**Films with (101) faces: computed density of states near the Fermi level and mean nearest-neighbour distance**

The table lists the density of states near the Fermi level and mean nearest-neighbour distance of 14 films with (101) faces, which we calculate with PBE in Quantum ESPRESSO 7.5.

| crystal | crystal structure | film | DOS within 0.2 eV of the Fermi level (states/eV per atom) | mean nearest-neighbour distance (Å) |
|---|---|---|---|---|
| CuO(101) | P4_2/mmc | 7.7 Å | 0.714 | 1.88 |
| HfNbO4(101) | P4/mmm | 5.8 Å | 0.718 | 2.11 |
| PtSi4(101) | P4/nbm | 7.3 Å | 0.314 | 2.42 |
| SrCo2As2(101) | I4/mmm | 11.3 Å | 0.740 | 2.46 |
| Al2Cu(101) | I4/mcm | 5.7 Å | 0.326 | 2.49 |
| NiRu(101) | P4/mmm | 6.4 Å | 1.546 | 2.54 |
| BaMn2As2(101) | I4/mmm | 7.5 Å | 0.691 | 2.56 |
| BaRu2As2(101) | I4/mmm | 7.9 Å | 0.951 | 2.62 |
| MoGe2(101) | I4/mmm | 12.4 Å | 0.536 | 2.66 |
| CuAgAu2(101) | – | 10 Å, Cu at the surface | 0.305 | 2.72 |
| Hf2Ga(101) | I4/mcm | 6.2 Å | 0.803 | 2.77 |
| AgAu2Pt(101) | – | 10 Å, Pt at the surface | 0.464 | 2.86 |
| AgAu(101) | P4/mmm | 7.2 Å | 0.333 | 2.92 |
| SiGePb4(101) | P4/mmm | 16.6 Å | 0.488 | 3.04 |

For these crystals, knowing the mean nearest-neighbour distance tells us little about the density of states near the Fermi level.